# Comparing maximum atomic spin moment and density of states near the Fermi level across point defects in crystals that contain cobalt

For 7 point defects in crystals that contain cobalt, the maximum atomic spin moment and density of states near the Fermi level were calculated with LDA. The calculations were done in GPAW. The table shows the results. These calculations start from structures that had already been relaxed with r2SCAN.

```
crystal     crystal structure                                    defect  max. spin moment of an atom (μB)  DOS within 0.4 eV of the Fermi level (states/eV per atom)
Co2GeO4                spinel       Co-on-Ge antisite, cell of 28 atoms                               2.5                                                      0.911
Co3Pb2S2                 R-3m                                    25% Al                               0.0                                                      0.715
MnCo2Si               Heusler                Ga-doped, cell of 32 atoms                               2.8                                                      0.496
MnFeCo3Ni3               P4mm                                  16.7% Pd                               2.7                                                      1.344
CoCu2Ag                  P3m1                                    25% Fe                               2.7                                                      0.724
Co                        fcc  far pair of Pb dopants, cell of 27 atoms                               1.6                                                      1.205
TiAlCo2               Heusler                Ge-doped, cell of 32 atoms                               0.5                                                      0.707
```

Of all crystals in the table, Ga-doped MnCo2Si has the largest maximum atomic spin moment, at 2.8 μB. Co3Pb2S2 with 25% Al has the smallest maximum atomic spin moment, at 0.0 μB. There is no obvious pattern linking the density of states near the Fermi level to the maximum atomic spin moment in these data. Compare Co3Pb2S2 with 25% Al and CoCu2Ag with 25% Fe. Their density of states near the Fermi level is almost the same, 0.715 states/eV per atom and 0.724 states/eV per atom. Their maximum atomic spin moment is not, with 0.0 μB for Co3Pb2S2 with 25% Al and 2.7 μB for CoCu2Ag with 25% Fe.